### Crystals that contain titanium: band gap, effective hole mass and density

This table holds band gap, effective hole mass and density for 6 crystals that contain titanium. The values come from LAK calculations in VASP.

\begin{tabular}{lrrr}
\hline
crystal & band gap (eV) & hole mass (mₑ) & density (g/cm³) \\
\hline
ZrTiO4 (P2\_1/c) & 2.6 & 2.475 & 4.74 \\
Ti2SiGeO8 (C2/m) & 1.7 & 1.791 & 4.62 \\
KScTi2O6 (Amm2) & 2.8 & 1.649 & 3.79 \\
BaTiTe3 (P3m1) & 0.4 & 0.844 & 5.31 \\
Hf2TiSnPb4O12 (I4mm) & 3.0 & 0.688 & 9.17 \\
ZrTiPb2O6 (Imm2) & 2.9 & 0.584 & 7.76 \\
\hline
\end{tabular}

Where the density is higher, the effective hole mass is mostly smaller. ZrTiO4 runs against this: its density is higher than that of KScTi2O6 (4.74 g/cm³ against 3.79 g/cm³), but its effective hole mass is larger (2.475 mₑ against 1.649 mₑ). ZrTiO4 has the largest effective hole mass in the table (2.475 mₑ), and ZrTiPb2O6 has the smallest (0.584 mₑ).